### Calculated values of maximum zone-centre phonon frequency without LO shift, minimum optical phonon frequency and mean nearest-neighbour distance for a set of crystals of three elements

Here you will find 10 crystals of three elements together with their maximum zone-centre phonon frequency without LO shift, minimum optical phonon frequency and mean nearest-neighbour distance. Every value comes from a PBEsol calculation run in the unnamed plane-wave code.

```
crystal               max. phonon at Γ, no LO shift (cm⁻¹)  min. optical phonon at Γ (cm⁻¹)  mean nearest-neighbour distance (Å)
Ag2AuPd (P-6m2)                                        197                               45                                 2.81
AlInC (half-Heusler)                                   221                              -87                                 2.50
Al2PtIr (Heusler)                                      322                              105                                 2.62
TiNbSe4 (Cmmm)                                         328                               26                                 2.50
Zr2TaSi2 (P4/mbm)                                      440                               99                                 2.58
TaVS5 (P-1)                                            443                               86                                 2.25
HfTiN2 (R3m)                                           552                              140                                 2.01
Sc3GaN4 (C2/m)                                         642                              110                                 2.18
Ca2In2O5 (Ima2)                                        652                               58                                 2.12
ZrNbO4 (C2/m)                                          761                               87                                 2.01
```

The mean nearest-neighbour distance mostly runs against the maximum zone-centre phonon frequency without LO shift: when the maximum zone-centre phonon frequency without LO shift is higher, the mean nearest-neighbour distance is usually smaller. An example that goes the other way: the maximum zone-centre phonon frequency without LO shift of Zr2TaSi2 (440 cm⁻¹) is higher than that of AlInC (221 cm⁻¹), and still Zr2TaSi2 has a larger mean nearest-neighbour distance, 2.58 Å compared with 2.50 Å.

Negative values in this phonon table are how the workflow reports imaginary frequencies. If one appears, the structure is not stable in the form given here.